Table of maximum atomic spin moment and band gap for crystals that contain nickel

The table holds calculated maximum atomic spin moment and band gap. It covers 12 crystals that contain nickel. The method is WC, and the program is SIESTA. Before these calculations, all structures had been relaxed with r2SCAN. Mean atomic masses were not calculated by the method. They are taken from the formula.

| crystal | max. spin moment of an atom (μB) | mean atomic mass (u) | band gap (eV) |
|---|---|---|---|
| TiFeNiPt (P4mm) | 2.739 | 89 | 0.00 |
| Ba3Ta2NiO9 (P-3m1) | 1.601 | 65 | 1.40 |
| NiMoO3 (R-3) | 1.136 | 41 | 0.00 |
| FeCoNiPt (P4mm) | 3.010 | 92 | 0.00 |
| Al4Co2Ni (Cm) | 0.458 | 41 | 0.00 |
| ZrNiO3 (R-3) | 1.554 | 40 | 1.07 |
| MnFeNiPt (P4mm) | 3.793 | 91 | 0.00 |
| KNiF3 (cubic perovskite) | 1.548 | 31 | 1.35 |
| Cs4CdNi3F12 (R-3m) | 1.645 | 52 | 1.16 |
| FeNi2Pd (R3m) | 2.837 | 70 | 0.00 |
| TiNiO3 (R-3) | 1.514 | 31 | 0.84 |
| NiCO3 (R-3c) | 1.544 | 24 | 1.52 |

The maximum atomic spin moment ranges from 0.458 μB for Al4Co2Ni to 3.793 μB for MnFeNiPt. A larger maximum atomic spin moment tends to go with a higher mean atomic mass. KNiF3 and NiMoO3 are one exception to this. The maximum atomic spin moment of KNiF3 is larger (1.548 μB against 1.136 μB). Its mean atomic mass is lower (31 u against 41 u). For the 4 crystals that contain iron, the maximum atomic spin moment averages 3.095 μB. For all others it averages 1.375 μB. The band gaps here come from WC. They are usually smaller than measured gaps. These calculations do not show whether each crystal can be made. Some of them exist only on paper.